### Table of computed minimum direct gaps for crystals that contain gallium

For 15 crystals that contain gallium, the minimum direct gaps given here were obtained from calculations with LDA, performed in SIESTA. The calculations rest on crystal structures obtained beforehand by relaxation with HSE06. The mean atomic mass given in the table is not a result of the calculations. It follows directly from the chemical formula.

```
crystal       structure  mean atomic mass (u)  minimum direct gap (eV)
GaAgTe2           I-42d                 108.2                    0.216
ZnGa2CdCu2S6         P1                  53.1                    0.511
RbGaSbH            P3m1                  69.5                    0.537
AlGaCu2Se4          I-4                  67.5                    0.595
GaCd2CuS4         I-42m                  60.8                    0.694
AlGaAg2Se4          I-4                  78.5                    0.744
GaCuS2            I-42d                  49.3                    1.031
AgGaS2             P3m1                  60.4                    1.045
Li3AlGa2O6           Cm                  23.6                    1.108
GaAlAs2           I-42d                  61.6                    1.154
Li2AlGaSe4          I-4                  53.3                    2.485
AlGa2N3            P3m1                  34.7                    2.608
Ga2O3              Pbcn                  37.5                    2.693
Sc3Ga3WO12           R3                  37.9                    3.385
TaGaO4             P2/c                  52.4                    3.517
```

The values of the minimum direct gap span the interval between 0.216 eV, found for GaAgTe2, and 3.517 eV, found for TaGaO4. In general, the minimum direct gap tends to be smaller where the mean atomic mass is higher.

TaGaO4 and Li3AlGa2O6 do not follow the tendency. The mean atomic mass is 52.4 u for TaGaO4 and 23.6 u for Li3AlGa2O6, so higher for TaGaO4, while the minimum direct gap of TaGaO4 (3.517 eV) is larger than that of Li3AlGa2O6 (1.108 eV). ZnGa2CdCu2S6 and Li2AlGaSe4 have nearly the same mean atomic mass, 53.1 u and 53.3 u, yet their minimum direct gaps differ clearly, at 0.511 eV and 2.485 eV.